Calculated values of maximum atomic spin moment, density and volume per atom are given for 9 crystals of space group Pmmm. All calculations were carried out in VASP 6.6.1 at the PBEsol level.

| crystal | max. spin moment of an atom (μB) | density (g/cm³) | volume per atom (Å³) |
|---|---|---|---|
| Al8Co3Ni5 | 0.5 | 6.153 | 11.6 |
| NiPd2Pt2Ge | 0.6 | 12.992 | 15.6 |
| Ba2PrCu3O7 | 1.3 | 6.923 | 13.3 |
| VMnB4 | 1.7 | 5.482 | 7.5 |
| Zr5CrN6 | 2.5 | 7.213 | 11.4 |
| SrCaTiMnO6 | 2.6 | 4.912 | 11.0 |
| Cd4Fe4CO | 2.8 | 7.581 | 15.4 |
| Fe2Ni4PdPt | 3.0 | 11.334 | 11.9 |
| MnCoCuPt | 3.2 | 12.535 | 12.3 |

At the upper end of the range of volume per atom lies NiPd2Pt2Ge with 15.6 Å³. At the lower end lies VMnB4 with 7.5 Å³. For most crystals in the table, a higher density is accompanied by a larger volume per atom. An exception to this tendency is Fe2Ni4PdPt: its density is higher than that of Ba2PrCu3O7 (11.334 g/cm³ against 6.923 g/cm³), yet its volume per atom is smaller (11.9 Å³ against 13.3 Å³). Likewise, a higher density is obtained for MnCoCuPt than for Cd4Fe4CO (12.535 g/cm³ against 7.581 g/cm³), while the volume per atom of MnCoCuPt, at 12.3 Å³, is smaller than the 15.4 Å³ computed for Cd4Fe4CO. The density is calculated from the mean atomic mass in u divided by the volume per atom in Å³, multiplied by 1.6605 to convert to g/cm³. Averaged over the 3 crystals that contain manganese, the volume per atom is 10.3 Å³. For the other crystals the average is 13.2 Å³.